Below are 9 films that contain lutetium. The columns give their mean nearest-neighbour distance and surface energy. These values come from LDA calculations in VASP.

| crystal | crystal structure | film | mean nearest-neighbour distance (Å) | surface energy (J/m²) |
|---|---|---|---|---|
| LuScO3(11-20) | P3m1 | 5.1 Å | 2.0034 | 1.861 |
| LuYN2(110) | P4/mmm | 7.1 Å | 2.2981 | 1.328 |
| LaLuO3(100) | Pnma | 11.8 Å | 2.1669 | 1.290 |
| LaLuN2(110) | P4/mmm | 12.4 Å | 2.3615 | 0.615 |
| LuIn3(111) | Cu3Au type | 10.3 Å | 3.1033 | 0.899 |
| LuCoTeSe(11-20) | P3m1 | 7.5 Å | 2.4540 | 1.048 |
| LuNi2B2C(100) | I4/mmm | 5.1 Å | 1.7993 | 2.751 |
| LuPtBi(110) | half-Heusler | 9.2 Å | 2.7440 | 1.288 |
| LuScAlN3(010) | Imm2 | 6.8 Å | 2.1321 | 1.269 |

The surface energy ranges from 0.615 J/m² to 2.751 J/m². The low end is LaLuN2(110). The high end is LuNi2B2C(100). Crystals with a higher surface energy mostly have a smaller mean nearest-neighbour distance. This is a tendency, not a strict rule.

An exception: LuYN2(110) has a surface energy of 1.328 J/m², above the 1.269 J/m² of LuScAlN3(010). Its mean nearest-neighbour distance, 2.2981 Å, is larger than the 2.1321 Å of LuScAlN3(010). Compare LaLuO3(100) with LuPtBi(110). Their surface energies are close, 1.290 J/m² and 1.288 J/m². Their mean nearest-neighbour distances are not, 2.1669 Å and 2.7440 Å.